## Elastic constant C33, volume per atom and minimum direct gap of crystals that contain hafnium

For 8 crystals that contain hafnium, the elastic constant C33, volume per atom and minimum direct gap were calculated with optB88-vdW in CP2K 2026.2 and are given in the table.

```
crystal  structure  C33 (GPa)  volume per atom (Å³)  minimum direct gap (eV)
Hf2CN4       P-3m1      334.0                 12.27                    2.841
HfO2        rutile      477.1                 12.46                    4.012
HfGeN2        R-3m      322.5                 13.00                    1.412
Ba2HfO4     I4/mmm      194.3                 16.98                    3.744
Hf3SeS5         R3       43.0                 22.50                    1.554
HfS2        P6_3mc       40.9                 22.55                    1.945
HfSnS4       P-3m1       37.0                 22.95                    1.652
HfSnSe4      P-3m1       33.0                 26.49                    0.974
```

The elastic constant C33 ranges from 33.0 GPa for HfSnSe4 to 477.1 GPa for HfO2. A tendency is seen for the volume per atom to be smaller in crystals whose elastic constant C33 is higher. HfO2 does not follow this tendency. Compared with Hf2CN4, it has the higher elastic constant C33 (477.1 GPa against 334.0 GPa), but the larger volume per atom (12.46 Å³ against 12.27 Å³). For the 3 crystals that contain sulfur, the elastic constant C33 averages 40.3 GPa. The remaining crystals average 272.2 GPa.